### Table of densities of states near the Fermi level for crystals that contain carbon

Below are calculated densities of states near the Fermi level for 13 crystals that contain carbon. Method: PBE+D3(BJ), program: GPAW 26.7.0. The crystal structures were relaxed with PBEsol beforehand. The mean atomic mass column isn't a calculated result. It follows directly from the formula.

| crystal | mean atomic mass (u) | DOS within 0.2 eV of the Fermi level (states/eV per atom) |
|---|---|---|
| MgBC (P-6m2) | 15.7 | 0.16 |
| SiC (WC type) | 20.0 | 0.28 |
| SiC (rock salt) | 20.0 | 0.14 |
| Si2Ge3C (P3m1) | 47.7 | 0.07 |
| Si2GeC (P-4m2) | 35.2 | 0.09 |
| Li6SeC (P-6m2) | 16.6 | 0.10 |
| GeSn2C (P3m1) | 80.5 | 0.16 |
| GePb2C (P3m1) | 124.8 | 0.31 |
| SnGeSiC (P3m1) | 57.9 | 0.05 |
| Si2GeC (Pmn2_1) | 35.2 | 0.13 |
| SiC (NiAs type) | 20.0 | 0.12 |
| Si2GeC (P3m1) | 35.2 | 0.17 |
| Si2GeSnC2 (P3m1) | 45.3 | 0.13 |

Density of states near the Fermi level and mean atomic mass don't follow each other in any obvious way here.